Calculated change in volume per atom and distance to the site's neighbours for point defects in crystals that contain sulfur

Values of change in volume per atom and distance to the site's neighbours for 7 point defects in crystals that contain sulfur follow. They were calculated with PBEsol in VASP 6.6.1.

```
crystal    crystal structure                      defect  change in volume (%)  mean distance to neighbours (Å)
CdHg5SeS5               P3m1  Br-doped, cell of 36 atoms                  2.18                             2.98
Ta4SeS                  P4mm  Te-doped, cell of 24 atoms                  7.19                             2.90
Pb4SeS3                Pm-3m  Te-doped, cell of 32 atoms                  1.35                             3.06
PtS                 P4_2/mmc  Sb-doped, cell of 32 atoms                  2.36                             2.60
SnPb4S5               I4/mmm                    12.5% Bi                  0.08                             2.92
Cd6TeSeS4               P3m1  In-doped, cell of 36 atoms                  0.99                             2.55
SrAgSF                P4/nmm  Bi-doped, cell of 32 atoms                  0.29                             2.67
```

The largest change in volume per atom belongs to Te-doped Ta4SeS, at 7.19 %. The smallest change in volume per atom belongs to SnPb4S5 with 12.5% Bi, at 0.08 %. Across the table, distance to the site's neighbours and change in volume per atom vary without a clear relation. The distance to the site's neighbours hardly separates Te-doped Ta4SeS (2.90 Å) from SnPb4S5 with 12.5% Bi (2.92 Å), while the change in volume per atom does, at 7.19 % and 0.08 %.